Calculated mean nearest-neighbour distance and electron affinity of films that contain aluminium

For 14 films that contain aluminium, the mean nearest-neighbour distance and electron affinity were calculated with PBEsol using GPAW. The results are given in the table.

```
crystal            crystal structure    film  mean nearest-neighbour distance (Å)  electron affinity (eV)
LiAlBr4(100)                    Cmmm  16.8 Å                               2.4542                    5.37
AlIn3As2P2(010)                   Cm   4.1 Å                               2.4358                    3.70
AlGaInAs3(010)                  Imm2   6.2 Å                               2.4976                    4.86
AlInTl2Se4(100)                I-42m  12.0 Å                               2.6557                    4.92
AlGa3Sb4(11-20)                 P3m1   4.3 Å                               2.6022                    3.87
Al6SbAs2P3(100)                   C2  12.0 Å                               2.3989                    4.50
AlAgSeS(010)                      Cc  12.2 Å                               2.3489                    4.12
AlN(110)                 zinc blende  20.1 Å                               1.8782                    3.06
AlP(110)                 zinc blende   5.8 Å                               2.3451                    5.26
Al2GaAs3(100)                  I-4m2  10.1 Å                               2.4469                    4.54
AlFeF5(100)                     Immm   9.0 Å                               1.8193                    4.33
AlIn2Sb2As(11-20)               P3m1   4.4 Å                               2.6034                    3.70
Al2BAs3(11-20)                  P3m1   5.7 Å                               2.2118                    4.44
AlAs(110)                zinc blende  18.2 Å                               2.4498                    4.50
```

The electron affinity ranges from 3.06 eV for AlN(110) to 5.37 eV for LiAlBr4(100). The electron affinity and the mean nearest-neighbour distance show no systematic relation here.